Data on crystals that contain zirconium: formation energy, band gap and mean nearest-neighbour distance

The table below gives the formation energy, band gap and mean nearest-neighbour distance of 8 crystals that contain zirconium, calculated with PBE in GPAW 26.7.0. Not all of the crystals considered here are necessarily obtainable in practice, as calculations of this kind cannot show that. Some are purely hypothetical.

| crystal | formation energy (eV/atom) | band gap (eV) | mean nearest-neighbour distance (Å) |
|---|---|---|---|
| ZrHfNb2O8 (P422) | -2.876 | 0.0 | 2.01 |
| Sr3ZrTi2O9 (P4/mmm) | -3.149 | 1.8 | 2.14 |
| CaZrO3 (Imma) | -3.289 | 3.6 | 2.15 |
| SrCaZr2O6 (P4/mmm) | -3.201 | 3.3 | 2.24 |
| BaSrZr2O6 (Pmm2) | -3.275 | 3.2 | 2.24 |
| ZrC (WC type) | -0.216 | 0.0 | 2.39 |
| ZrTaSi2 (Pmc2_1) | -0.663 | 0.0 | 2.55 |
| ZrSi (Cmmm) | -0.573 | 0.0 | 2.74 |

Sr3ZrTi2O9 and SrCaZr2O6 have nearly the same formation energy (-3.149 eV/atom and -3.201 eV/atom) but clearly different band gaps (1.8 eV and 3.3 eV). There is a general tendency for a higher formation energy to be accompanied by a smaller band gap. The tendency does not hold for SrCaZr2O6 and BaSrZr2O6. Here the crystal with the higher formation energy, SrCaZr2O6 (-3.201 eV/atom against -3.275 eV/atom), has the larger band gap (3.3 eV against 3.2 eV). For the 5 crystals that contain oxygen, the band gap averages 2.4 eV. The remaining entries average 0.0 eV.